# Computed density of states near the Fermi level, substitution energy and distance to the site's neighbours for point defects in crystals that contain yttrium

You'll find 10 point defects in crystals that contain yttrium listed below together with their density of states near the Fermi level, substitution energy and distance to the site's neighbours, each calculated with r2SCAN using VASP.

| crystal | crystal structure | defect | DOS within 0.4 eV of the Fermi level (states/eV per atom) | substitution energy (eV) | mean distance to neighbours (Å) |
|---|---|---|---|---|---|
| YB6 | Pm-3m | Ga-doped, cell of 28 atoms | 0.12 | 3.449 | 2.004 |
| YIn3N4 | Pm-3m | O-doped, cell of 32 atoms | 0.05 | -3.062 | 2.423 |
| YRh2Si2 | I4/mmm | Au-doped, cell of 25 atoms | 0.44 | 1.903 | 2.507 |
| YB2 | P6/mmm | Hf-doped, cell of 24 atoms | 0.27 | -0.938 | 2.628 |
| YSe | rock salt | S-doped, cell of 32 atoms | 0.49 | -0.527 | 2.734 |
| YB4 | P4/mbm | Lu-doped, cell of 40 atoms | 0.11 | 0.351 | 2.807 |
| YAl3 | P6_3/mmc | Ga-doped, cell of 24 atoms | 0.30 | -0.169 | 3.014 |
| YAl2 | cubic Laves | Zr-doped, cell of 24 atoms | 0.44 | 0.211 | 3.242 |
| YRu2Si2 | I4/mmm | La-doped, cell of 25 atoms | 0.46 | 0.266 | 3.252 |
| Y5Si3 | P6_3/mcm | Pb-doped, cell of 32 atoms | 0.56 | 0.337 | 3.287 |

In most cases a higher density of states near the Fermi level goes with a larger distance to the site's neighbours, although there are exceptions. Au-doped YRh2Si2 goes against this: its density of states near the Fermi level is higher than that of Lu-doped YB4 (0.44 states/eV per atom against 0.11 states/eV per atom), yet its distance to the site's neighbours is smaller (2.507 Å against 2.807 Å). Likewise, S-doped YSe has a density of states near the Fermi level of 0.49 states/eV per atom and Zr-doped YAl2 one of 0.44 states/eV per atom, so the density of states near the Fermi level of S-doped YSe is higher. Even so, the distance to the site's neighbours of S-doped YSe (2.734 Å) is smaller than that of Zr-doped YAl2 (3.242 Å). Pb-doped Y5Si3 has the highest density of states near the Fermi level in the table, at 0.56 states/eV per atom, and O-doped YIn3N4 the lowest, at 0.05 states/eV per atom. All defects here are neutral, with energies given for exchange of atoms with the pure elements.